The table below lists the density of states near the Fermi level and work function of 16 films with (010) faces, as calculated with WC in SIESTA. Before the present calculations, all structures were relaxed with PBE.

<table>
<tr><th>crystal</th><th>crystal structure</th><th>film</th><th>DOS within 0.2 eV of the Fermi level (states/eV per atom)</th><th>work function (eV)</th></tr>
<tr><td>NbWMo2(010)</td><td>Cmm2</td><td>4.5 Å</td><td>0.946</td><td>4.303</td></tr>
<tr><td>Ni3Te2(010)</td><td>P2_1/m</td><td>11.5 Å</td><td>0.970</td><td>4.542</td></tr>
<tr><td>TiVCo2Si2(010)</td><td>P2_1/m</td><td>5.5 Å</td><td>1.305</td><td>4.448</td></tr>
<tr><td>LaSi(010)</td><td>Pnma</td><td>8.0 Å</td><td>0.746</td><td>2.557</td></tr>
<tr><td>GaAlSb2(010)</td><td>Cm</td><td>5.5 Å</td><td>0.265</td><td>4.424</td></tr>
<tr><td>ZrHf2CN2(010)</td><td>Imm2</td><td>6.9 Å</td><td>0.279</td><td>2.502</td></tr>
<tr><td>PdPtGe2(010)</td><td>Pmc2_1</td><td>18.8 Å</td><td>0.447</td><td>4.702</td></tr>
<tr><td>VWSi2Ge2(010)</td><td>Cmmm</td><td>4.0 Å</td><td>1.239</td><td>4.428</td></tr>
<tr><td>K2SiPbTe4(010)</td><td>C2/m</td><td>10.5 Å</td><td>0.354</td><td>3.752</td></tr>
<tr><td>TaNbWC3(010)</td><td>Imm2</td><td>6.7 Å</td><td>0.502</td><td>3.694</td></tr>
<tr><td>VWO4(010)</td><td>Cmmm</td><td>3.4 Å</td><td>0.700</td><td>4.926</td></tr>
<tr><td>Fe3Pd(010)</td><td>Cmmm</td><td>4.2 Å</td><td>0.854</td><td>4.676</td></tr>
<tr><td>CoAgSn2(010)</td><td>Pmn2_1</td><td>13.8 Å</td><td>0.675</td><td>4.375</td></tr>
<tr><td>TiSi(010)</td><td>Cmmm</td><td>8.4 Å</td><td>0.904</td><td>3.379</td></tr>
<tr><td>FeCo2Pt3(010)</td><td>C2/m</td><td>7.6 Å</td><td>1.201</td><td>4.800</td></tr>
<tr><td>TiNbO4(010)</td><td>Cmmm</td><td>3.4 Å</td><td>0.581</td><td>5.161</td></tr>
</table>

TiVCo2Si2(010) shows the highest density of states near the Fermi level in the table (1.305 states/eV per atom), while the lowest belongs to GaAlSb2(010) (0.265 states/eV per atom). In this table, the work function and the density of states near the Fermi level show no clear relation. TiVCo2Si2(010) (work function 4.448 eV, density of states near the Fermi level 1.305 states/eV per atom) and CoAgSn2(010) (work function 4.375 eV, density of states near the Fermi level 0.675 states/eV per atom) agree closely in the first property and differ clearly in the second.